**Minimum direct gap, electron affinity, ionisation energy and mean nearest-neighbour distance of films that contain mercury**

Below, 11 films that contain mercury with their minimum direct gap, electron affinity, ionisation energy and mean nearest-neighbour distance, each value calculated at the PBEsol level in the unnamed code.

```
crystal             crystal structure                     film  minimum direct gap (eV)  electron affinity (eV)  ionisation energy (eV)  mean nearest-neighbour distance (Å)
MgCdHg3S5(100)                   Imm2                    4.1 Å                     1.55                     4.2                     5.8                                 2.43
CdHgS2(100)                    Pna2_1                   10.8 Å                     0.93                     4.8                     5.7                                 2.47
Mg2Zn2HgSe5(100)                I-4m2                    4.1 Å                     1.81                     3.8                     5.6                                 2.43
ZnHgSe2(100)                        –  11 Å, Se at the surface                     0.85                     4.6                     5.5                                 2.45
ZnCd2Hg3Te3S3(010)                 Cm                    6.5 Å                     0.98                     4.4                     5.3                                 2.50
Cd4HgTe5(100)                     I-4                    5.1 Å                     1.73                     3.7                     5.3                                 2.70
HgCdTe2(11-20)                   P3m1                    6.9 Å                     1.43                     3.9                     5.3                                 2.76
MgZnHgTe3(11-20)                 P3m1                    9.0 Å                     1.42                     3.9                     5.3                                 2.67
Zn2CdHg2Te5(010)                 Imm2                    4.5 Å                     1.50                     3.6                     5.1                                 2.65
Ga2HgSe2(010)                    C2/m                    3.7 Å                     1.46                     3.8                     5.1                                 2.54
ZnHg4Te4Se(11-20)                 R3m                    6.7 Å                     0.85                     4.2                     5.0                                 2.67
```

The 3 crystals that contain magnesium have a mean minimum direct gap of 1.59 eV, the rest a mean of 1.22 eV. Electron affinity and minimum direct gap run against each other here: a larger electron affinity mostly comes with a smaller minimum direct gap. Mg2Zn2HgSe5(100) goes against this: its electron affinity is larger than that of Zn2CdHg2Te5(010) (3.8 eV against 3.6 eV), yet its minimum direct gap is larger (1.81 eV against 1.50 eV). MgCdHg3S5(100) and HgCdTe2(11-20) are another exception: MgCdHg3S5(100) has the larger electron affinity (4.2 eV against 3.9 eV), yet its minimum direct gap is larger (1.55 eV against 1.43 eV).